Table of ionisation energy, band gap, surface energy and mean nearest-neighbour distance for films with (11-20) faces

Using VASP with PBEsol, we calculated the ionisation energy, band gap, surface energy and mean nearest-neighbour distance for 11 films with (11-20) faces. The table shows what came out.

| crystal | crystal structure | film | ionisation energy (eV) | band gap (eV) | surface energy (J/m²) | mean nearest-neighbour distance (Å) |
|---|---|---|---|---|---|---|
| HgZnTe2(11-20) | R3m | 4.4 Å | 5.219 | 1.650 | 0.188 | 2.61 |
| KHgSb(11-20) | P6_3/mmc | 9.6 Å | 3.946 | 0.793 | 0.364 | 2.94 |
| MgZnSe2(11-20) | R3m | 4.1 Å | 6.113 | 2.727 | 0.373 | 2.40 |
| YInTeSe(11-20) | R3m | 4.2 Å | 5.013 | 1.651 | 0.448 | 2.83 |
| In2AsP(11-20) | R3m | 8.4 Å | 5.074 | 1.054 | 0.586 | 2.55 |
| AlInAs2(11-20) | P3m1 | 6.2 Å | 5.319 | 0.838 | 0.610 | 2.49 |
| In2CS(11-20) | R3m | 7.6 Å | 4.973 | 0.594 | 0.861 | 2.23 |
| LaGaO3(11-20) | R-3c | 11.1 Å | 6.284 | 2.783 | 1.089 | 2.02 |
| YScO3(11-20) | R3c | 5.5 Å | 5.976 | 3.454 | 1.277 | 2.07 |
| AlAgO2(11-20) | R-3m | 4.3 Å | 5.220 | 1.499 | 1.477 | 1.87 |
| AlGaO3(11-20) | R3c | 7.3 Å | 7.076 | 2.257 | 1.790 | 1.85 |

The surface energy and the mean nearest-neighbour distance mostly move in opposite directions here. Not every pair fits. In2AsP(11-20) has a surface energy of 0.586 J/m² and MgZnSe2(11-20) one of 0.373 J/m², so the surface energy of In2AsP(11-20) is higher, but the mean nearest-neighbour distance of In2AsP(11-20) is larger: 2.55 Å, compared with 2.40 Å for MgZnSe2(11-20). KHgSb(11-20) has the largest mean nearest-neighbour distance here, 2.94 Å, while AlGaO3(11-20) has the smallest mean nearest-neighbour distance, 1.85 Å.